## Data on crystals of space group Pm: density, formation energy and mean nearest-neighbour distance

The values in this table are calculated density, formation energy and mean nearest-neighbour distance for 9 crystals of space group Pm, obtained with PBEsol as implemented in the unnamed code. Unlike the other columns, the mean atomic mass follows directly from each formula.

| crystal | density (g/cm³) | formation energy (eV/atom) | mean nearest-neighbour distance (Å) | mean atomic mass (u) |
|---|---|---|---|---|
| PdPtGe | 13.81 | −0.50 | 2.503 | 124.7 |
| Pd3Pt3SiGe2 | 13.46 | −0.58 | 2.466 | 119.8 |
| PdPtSi | 12.90 | −0.75 | 2.436 | 109.9 |
| TiTaNbCN2 | 9.02 | −1.01 | 2.084 | 60.3 |
| Ni3RuSiGe3 | 8.24 | −0.42 | 2.346 | 65.4 |
| V3Co3Si2GeSn | 6.93 | −0.32 | 2.326 | 57.7 |
| Ta3VO10 | 6.71 | −2.72 | 1.847 | 53.8 |
| ZrHfTi2Si4 | 6.27 | −0.88 | 2.522 | 59.7 |
| MgScGaSnN4 | 4.89 | −0.73 | 2.013 | 39.2 |

Crystals with a higher mean atomic mass mostly have a larger mean nearest-neighbour distance as well. PdPtSi and ZrHfTi2Si4 go against this tendency. The mean atomic mass of PdPtSi is higher (109.9 u against 59.7 u), yet its mean nearest-neighbour distance is smaller: 2.436 Å against 2.522 Å. At 2.522 Å, the mean nearest-neighbour distance of ZrHfTi2Si4 is the largest in the table. The smallest is that of Ta3VO10, at 1.847 Å. TiTaNbCN2 and ZrHfTi2Si4 have nearly the same mean atomic mass, 60.3 u and 59.7 u, but clearly different mean nearest-neighbour distances, 2.084 Å and 2.522 Å.